**Crystals that contain sulfur: bulk modulus, longitudinal speed of sound and maximum zone-centre phonon frequency without LO shift**

We calculated the bulk modulus, longitudinal speed of sound and maximum zone-centre phonon frequency without LO shift of 10 crystals that contain sulfur with PBEsol, using VASP, and list them in the table.

```
crystal	structure	bulk modulus (GPa)	longitudinal speed of sound (km/s)	max. phonon at Γ, no LO shift (cm⁻¹)
YS	rock salt	104	5.82	299.72
Pb2SeS	P4/mmm	56	3.48	101.74
BaS	rock salt	46	4.28	147.50
NbCu3Te2S2	Cmm2	42	3.73	415.06
MgCd2S3	P3m1	60	4.59	354.83
Ag3SCl	R3	60	3.51	277.75
V3S2	R32	167	6.57	457.89
Zn3Be2Se4S	I-4m2	73	5.05	540.88
InS	Pnnm	33	3.36	317.86
TiS2	Fd-3m	53	5.32	381.17
```

Of the crystals in the table, V3S2 has the highest longitudinal speed of sound, at 6.57 km/s, while InS has the lowest, at 3.36 km/s. On the whole, the bulk modulus is higher where the longitudinal speed of sound is higher, although the rule is not strict. Not every pair fits, however. Compared with Ag3SCl, TiS2 has the higher longitudinal speed of sound, 5.32 km/s against 3.51 km/s, and still its bulk modulus of 53 GPa is lower than the 60 GPa of Ag3SCl.